A comparison of effective electron mass, effective hole mass and band gap across crystals that contain silicon

The table below lists the effective electron mass, effective hole mass and band gap of 10 crystals that contain silicon, all calculated with MS2 in GPAW.

```
crystal             electron mass (mₑ)  hole mass (mₑ)  band gap (eV)
SiO2 (P4_12_12)                   0.52           1.966            6.0
TiSiO4 (Cmmm)                     0.87           1.752            1.5
SiGe2SnO8 (P-1)                   0.25           1.370            2.2
SiC (wurtzite)                    0.36           0.691            2.6
SiC (zinc blende)                 0.29           0.495            1.7
SiGe (wurtzite)                   0.28           0.217            0.8
ZnSiAs2 (I-42d)                   0.34           0.200            1.4
CdSiAs2 (I-42d)                   0.08           0.178            1.2
SiSn (wurtzite)                   0.14           0.163            0.6
SiSn (zinc blende)                0.27           0.141            0.9
```

The effective electron mass ranges from 0.08 mₑ for CdSiAs2 up to 0.87 mₑ for TiSiO4. In most cases a larger effective electron mass goes with a larger effective hole mass. ZnSiAs2 and SiGe2SnO8 are a case where the tendency fails, since ZnSiAs2 has the larger effective electron mass (0.34 mₑ compared with 0.25 mₑ) but an effective hole mass that is smaller (0.200 mₑ compared with 1.370 mₑ). Another case that does not fit is SiSn (zinc blende) against CdSiAs2. Although SiSn (zinc blende) has the larger effective electron mass, at 0.27 mₑ rather than 0.08 mₑ, its effective hole mass of 0.141 mₑ is smaller than the 0.178 mₑ calculated for CdSiAs2.